Outward shift of the neighbours and maximum shift of a host atom of boron vacancies in crystals that contain nitrogen

For 6 boron vacancies in crystals that contain nitrogen, outward shift of the neighbours and maximum shift of a host atom were calculated with rev-vdW-DF2 using VASP 6.6.1. The results are listed below.

```
crystal  crystal structure                                     defect  mean outward shift of neighbours (Å)  max. shift of a host atom (Å)
BN                     R3m                B vacancy, cell of 31 atoms                                  0.07                           0.07
AlB3N4                  Pm  B vacancy (site 3 of 3), cell of 31 atoms                                  0.24                           0.54
AlBN2                   Cm                B vacancy, cell of 31 atoms                                  0.23                           0.34
GaBSbN                 R3m                B vacancy, cell of 27 atoms                                  0.14                           0.19
AlB2N3                  Cm                B vacancy, cell of 35 atoms                                  0.22                           0.43
BSbN2                P-3m1                B vacancy, cell of 31 atoms                                  0.35                           0.39
```

The table shows a tendency for outward shift of the neighbours to be larger where maximum shift of a host atom is larger. The B vacancy in AlB3N4 and the B vacancy in BSbN2 do not fit this pattern. Maximum shift of a host atom is larger for the B vacancy in AlB3N4 (0.54 Å against 0.39 Å), while its outward shift of the neighbours is smaller (0.24 Å against 0.35 Å). Outward shift of the neighbours is largest for the B vacancy in BSbN2 (0.35 Å) and smallest for the B vacancy in BN (0.07 Å).